**Crystals that contain iron and their calculated volume per atom and formation energy**

The volume per atom and formation energy of the 9 crystals that contain iron in the following table are calculated values, obtained with SevenNet-l3i5 as implemented in SevenNet.

| crystal | structure | volume per atom (Å³) | formation energy (eV/atom) |
|---|---|---|---|
| AlInFe6C2 | Fm-3m | 11.04 | -0.12 |
| KFeBr4 | P4/mmm | 33.44 | -0.82 |
| FeCo2Ge | Heusler | 11.79 | -0.23 |
| FeNiW4B4 | C2/m | 10.42 | -0.46 |
| FeCoNi6 | R-3m | 10.87 | 0.05 |
| V2MnFe | P4/mmm | 11.85 | -0.28 |
| Fe3Rh3Si2Ge | P-6 | 13.81 | -0.45 |
| FeTe2 | Pnnm | 21.32 | -0.22 |
| Fe5Ni3B4 | Pm | 8.94 | -0.29 |

No consistent pattern links the formation energy to the volume per atom among the crystals listed. Of all the crystals in the table, KFeBr4 shows the largest volume per atom (33.44 Å³) and Fe5Ni3B4 the smallest (8.94 Å³). Averaged over the 3 entries that contain nickel, the volume per atom is 10.08 Å³, compared with 17.21 Å³ for the rest.